The following table gives the work function and mean nearest-neighbour distance for 9 films with (110) faces that contain tantalum. Every entry is the result of a PBE calculation performed with CP2K 2026.2.

| crystal | crystal structure | film | work function (eV) | mean nearest-neighbour distance (Å) |
|---|---|---|---|---|
| TaAsP(110) | C2/m | 12.3 Å | 5.2 | 2.5538 |
| Ta(110) | bcc | 9.4 Å | 5.0 | 2.7819 |
| TaW3(110) | Fm-3m | 9.0 Å | 4.8 | 2.7027 |
| TiTaRu2(110) | P4/mmm | 8.8 Å | 4.6 | 2.6286 |
| TaAs(110) | I4_1md | 6.1 Å | 4.1 | 2.5912 |
| TaC(110) | – | 9 Å, Ta at the surface | 4.0 | 2.1606 |
| Ta2NbC3(110) | – | 9 Å, Nb at the surface | 3.8 | 2.1583 |
| TaNbC2(110) | P4/mmm | 6.7 Å | 3.6 | 2.1612 |
| HfTa2C3(110) | – | 9 Å, Hf at the surface | 3.3 | 2.1776 |

A larger mean nearest-neighbour distance goes, in most cases, with a larger work function. I note an exception in TaW3(110) and TaAsP(110). Although TaW3(110) has a larger mean nearest-neighbour distance (2.7027 Å) than TaAsP(110) (2.5538 Å), its work function of 4.8 eV is smaller than the 5.2 eV found for TaAsP(110).